## Results table: density of states near the Fermi level and substitution energy of point defects in crystals that contain silicon

The table below lists the density of states near the Fermi level and substitution energy of 10 point defects in crystals that contain silicon, calculated with r2SCAN in VASP 6.6.1.

\begin{tabular}{lrrrr}
\hline
crystal & crystal structure & defect & DOS within 0.4 eV of the Fermi level (states/eV per atom) & substitution energy (eV) \\
\hline
Co3NiSi8 & Pm-3m & Ga-doped, cell of 24 atoms & 0.303 & 0.61 \\
CoSi2 & fluorite & Re-doped, cell of 24 atoms & 0.296 & 0.69 \\
Si3C & R3m & Al-doped, cell of 28 atoms & 0.129 & -1.50 \\
LaRuSi & P4/nmm & As-doped, cell of 24 atoms & 0.619 & -0.33 \\
CuRh2Si & Heusler & Ni-doped, cell of 32 atoms & 0.446 & 0.27 \\
Si4GeC3 & Amm2 & Sb-doped, cell of 32 atoms & 0.087 & 2.08 \\
HfVSi & P4/nmm & Ge-doped, cell of 24 atoms & 0.440 & 0.25 \\
Pt2Si3 & P6\_3/mmc & Ga-doped, cell of 40 atoms & 0.263 & -0.68 \\
Si4GeSn2C5 & Pm & In-doped, cell of 24 atoms & 0.089 & -0.39 \\
Ti2NbSi2 & P4/mbm & Sc-doped, cell of 30 atoms & 0.519 & 0.49 \\
\hline
\end{tabular}

Density of states near the Fermi level and substitution energy do not appear to be related in any clear way here. Each defect is neutral, and its energy is given for atoms exchanged with the pure elements.